For 17 crystals of space group P3m1 that contain phosphorus we compute the linear thermal expansion coefficient at 300 K and lattice parameter a with PBEsol, using VASP, and collect the results in the table below.

```
crystal    linear thermal expansion at 300 K (×10⁻⁶/K)  a (Å)
Ga2PN                                             6.25   3.50
GaInBP3                                           5.82   3.73
Ga2AsP                                            5.32   3.91
In2PN                                             5.16   3.82
Ga2InP3                                           4.69   3.94
Al2PN                                             4.62   3.46
In3AsP2                                           4.42   4.20
AlGa2SbP2                                         4.39   4.01
B2PN                                              4.22   2.88
AlGaSbP                                           4.13   4.08
AlB2SbP2                                          3.81   3.59
InBP2                                             3.64   3.60
Al2BP3                                            3.48   3.64
GaB2P3                                            3.45   3.39
Al3Sb2P                                           3.45   4.19
Al3PN2                                            2.82   3.33
Al4AsP3                                           2.80   3.90
```

We find no clear connection between the linear thermal expansion coefficient at 300 K and the lattice parameter a of these crystals. For the linear thermal expansion coefficient at 300 K, Ga2PN marks the upper end of the table at 6.25 ×10⁻⁶/K, and Al4AsP3 marks the lower end at 2.80 ×10⁻⁶/K. Averaged over the 8 crystals that contain aluminium, the linear thermal expansion coefficient at 300 K is 3.69 ×10⁻⁶/K. For the rest of the table it is 4.77 ×10⁻⁶/K.